Below, maximum gap near the Fermi level and defect formation energy for 11 point defects in crystals that contain bismuth. All of it was calculated in VASP at the r2SCAN+D3(BJ) level.

```
crystal       crystal structure                                                       defect  max. gap near the Fermi level (eV)  defect formation energy (eV)
Bi2SeO5                    Aem2                            Xe interstitial, cell of 33 atoms                                 3.1                         3.733
BiC2O3                     C2/m                                  C vacancy, cell of 35 atoms                                 2.1                         0.627
BiSI                       Pnma                           I-on-Bi antisite, cell of 24 atoms                                 1.3                         2.868
Bi4Te3S3                    R3m             S-on-Te antisite (site 2 of 3), cell of 30 atoms                                 0.7                        -0.232
BiSb3Te6                     Cm                   Te vacancy (site 2 of 6), cell of 29 atoms                                 0.5                         1.616
PbBi4Te7                  P-3m1            Te-on-Bi antisite (site 2 of 2), cell of 36 atoms                                 0.5                         1.590
BiSb3Te5Se                  R3m            Se-on-Te antisite (site 4 of 5), cell of 30 atoms                                 0.5                        -0.125
Bi3SbTe6                    R3m                   Bi vacancy (site 1 of 3), cell of 29 atoms                                 0.4                         2.656
Bi3Sb3Te5Se4                 Cm  Bi-on-Te antisite (next to 1 Bi and 2 Sb), cell of 30 atoms                                 0.3                         0.669
Bi4Te3Se3                   R3m                   Te vacancy (site 1 of 3), cell of 29 atoms                                 0.3                         1.793
Bi2Sb4Te9                    Cm                   Bi vacancy (site 2 of 2), cell of 29 atoms                                 0.3                         1.960
```

Split the table: the 8 crystals that contain tellurium average 0.4 eV in maximum gap near the Fermi level, the remaining ones 2.2 eV. Knowing the defect formation energy here tells you little about the maximum gap near the Fermi level.

We treat the defects as neutral, with energies for atoms exchanged with the pure elements.